## Minimum optical phonon frequency and longitudinal speed of sound, crystals of space group I4/mcm

The minimum optical phonon frequency and longitudinal speed of sound of 9 crystals of space group I4/mcm were calculated with SevenNet-l3i5, using SevenNet, and are given in the table.

```
crystal	min. optical phonon at Γ (cm⁻¹)	longitudinal speed of sound (km/s)
Al5Ni	105	6.36
Al5Co	104	6.37
Al5Ru	90	6.06
W5SiB2	87	5.48
In2Ni	77	3.62
WAs2	61	4.59
Th2Al	46	3.24
RbO3	40	2.88
Ba3HfO5	-115	3.88
```

On the whole, minimum optical phonon frequency follows longitudinal speed of sound: the higher the longitudinal speed of sound, the higher the minimum optical phonon frequency, with exceptions. One exception: the longitudinal speed of sound of Ba3HfO5 is higher than that of Th2Al, 3.88 km/s against 3.24 km/s, yet its minimum optical phonon frequency, −115 cm⁻¹, is lower than 46 cm⁻¹. Al5Ni has the highest minimum optical phonon frequency at 105 cm⁻¹. Ba3HfO5 has the lowest minimum optical phonon frequency at −115 cm⁻¹.

Negative frequencies in the table stand for imaginary modes, so the structure is not stable in this form.